### Calculated values: maximum zone-centre phonon frequency without LO shift, density and mean nearest-neighbour distance of crystals that contain tellurium

In the following table, 7 crystals that contain tellurium are compared by their maximum zone-centre phonon frequency without LO shift, density and mean nearest-neighbour distance, as calculated with PET-MAD-S 1.6 in UPET.

| crystal | structure | max. phonon at Γ, no LO shift (cm⁻¹) | density (g/cm³) | mean nearest-neighbour distance (Å) |
|---|---|---|---|---|
| PdPtTe4 | P2_1/c | 150.6 | 8.989 | 2.765 |
| CdHg2SnTe4 | Pmmm | 115.8 | 8.108 | 3.059 |
| WGeTe8 | P422 | 174.9 | 6.517 | 2.859 |
| LiInTe2 | I4/mcm | 191.6 | 5.283 | 2.982 |
| K2HgSnTe2S2 | Fmm2 | 315.3 | 3.970 | 2.700 |
| Na6TeC | P-6m2 | 341.9 | 2.305 | 2.697 |
| K6SiTe | Pmmm | 157.9 | 1.441 | 3.402 |

There is a general tendency for the mean nearest-neighbour distance to be smaller when the maximum zone-centre phonon frequency without LO shift is higher. Against this tendency, the mean nearest-neighbour distance of LiInTe2 is larger than that of PdPtTe4, 2.982 Å as opposed to 2.765 Å, even though LiInTe2 has the higher maximum zone-centre phonon frequency without LO shift of the two (191.6 cm⁻¹ as opposed to 150.6 cm⁻¹). At 3.402 Å, K6SiTe has the largest mean nearest-neighbour distance in the table, and Na6TeC, at 2.697 Å, has the smallest.